Below are the change in volume per atom and distance to the site's neighbours of 9 point defects in crystals that contain mercury. They come from PBEsol calculations in VASP.

```
crystal	crystal structure	defect	change in volume (%)	mean distance to neighbours (Å)
Cd3HgS4	Amm2	Ag-doped, cell of 32 atoms	-0.976	2.4734
Cd3Hg2Te3Se2	R3m	Al-doped, cell of 30 atoms	-0.432	2.6423
CdHgPI	Pmm2	12.5% Al	-0.360	2.3340
MgHg4S5	I-4m2	10% P	-0.358	2.4604
Ga2HgTe4	I-4	Cd-doped, cell of 35 atoms	0.379	2.7881
Zn3Hg2Te3S2	R3m	Al-doped, cell of 30 atoms	1.121	2.6311
Hg3Te2Br2	I2_13	Sb-doped, cell of 28 atoms	1.950	2.6914
LiHg	CsCl type	Zr-doped, cell of 32 atoms	2.063	2.9153
HgS	zinc blende	12.5% Pb	3.952	2.7574
```

The largest distance to the site's neighbours in the table belongs to Zr-doped LiHg (2.9153 Å). The smallest distance to the site's neighbours belongs to CdHgPI with 12.5% Al (2.3340 Å). In most cases, a larger distance to the site's neighbours goes with a larger change in volume per atom. An exception is Ag-doped Cd3HgS4. Its distance to the site's neighbours of 2.4734 Å is larger than the 2.3340 Å of CdHgPI with 12.5% Al. Its change in volume per atom of -0.976 % is smaller than the -0.360 % of CdHgPI with 12.5% Al.